We calculated the minimum direct gaps of 8 crystals of space group P-4m2 with r2SCAN+rVV10 as implemented in VASP, and the table that follows reports the values obtained. The crystal structures were taken from an earlier relaxation with r2SCAN. No calculation was needed for the mean atomic mass, which is obtained directly from the chemical formula.

| crystal | mean atomic mass (u) | minimum direct gap (eV) |
|---|---|---|
| Hf2NiPtGe2 | 126.00 | 0.7 |
| Cd2TeSe | 107.85 | 0.9 |
| Zr2NiPtGe2 | 96.91 | 0.8 |
| ZnCdSe2 | 83.93 | 1.2 |
| Ti2NiPtGe2 | 82.46 | 0.7 |
| Ga3InP4 | 55.99 | 1.7 |
| Al3InP4 | 39.96 | 1.9 |
| Al2CO | 20.49 | 1.7 |

As a rule, though not without exceptions, the crystals with a higher mean atomic mass are those with a smaller minimum direct gap. Not all crystals follow the trend, as Cd2TeSe and Ti2NiPtGe2 show. The mean atomic mass is higher for Cd2TeSe (107.85 u versus 82.46 u), but the minimum direct gap of Cd2TeSe, 0.9 eV, is larger than that of Ti2NiPtGe2, 0.7 eV. The comparison of ZnCdSe2 with Ti2NiPtGe2 shows that a similar mean atomic mass (83.93 u and 82.46 u) can go along with a distinctly different minimum direct gap (1.2 eV and 0.7 eV).